### Crystals of space group I-4: calculated minimum direct gap and effective electron mass

The following table summarises calculated minimum direct gap and effective electron mass for 12 crystals of space group I-4, obtained with PBEsol in GPAW. All structures entering these calculations had previously been relaxed with r2SCAN. The mean atomic mass listed in the table is obtained from the formula, not from the calculations.

| crystal | minimum direct gap (eV) | mean atomic mass (u) | electron mass (mₑ) |
|---|---|---|---|
| Ga2CuAuS4 | 0.34 | 66.03 | 0.073 |
| MgCdSn2P4 | 0.81 | 62.25 | 0.080 |
| ZnGaInTe4 | 0.94 | 108.62 | 0.094 |
| Cd2SiSnP4 | 1.09 | 61.94 | 0.101 |
| BeAg2SnS4 | 0.90 | 58.96 | 0.157 |
| YGa2InN4 | 1.61 | 49.90 | 0.198 |
| ZnGa2S4 | 2.32 | 47.58 | 0.217 |
| Na2BeSnS4 | 2.32 | 37.74 | 0.351 |
| HfSnS4 | 1.54 | 70.91 | 0.592 |
| TiSnS4 | 1.15 | 49.14 | 0.653 |
| ZrSnS4 | 1.41 | 56.36 | 0.653 |
| BeSeO4 | 4.86 | 25.33 | 0.700 |

- Sorting the crystals by effective electron mass reveals a general tendency for the minimum direct gap to be larger where the effective electron mass is larger.
- Comparing TiSnS4 with ZnGa2S4 shows a departure from the tendency: TiSnS4 has the larger effective electron mass (0.653 mₑ versus 0.217 mₑ) but the smaller minimum direct gap (1.15 eV versus 2.32 eV).
- The two ends of the range in effective electron mass are marked by BeSeO4, with 0.700 mₑ, and by Ga2CuAuS4, with 0.073 mₑ.
- The 4 crystals that contain gallium have a mean effective electron mass of 0.145 mₑ, while the mean for the remaining crystals is 0.411 mₑ.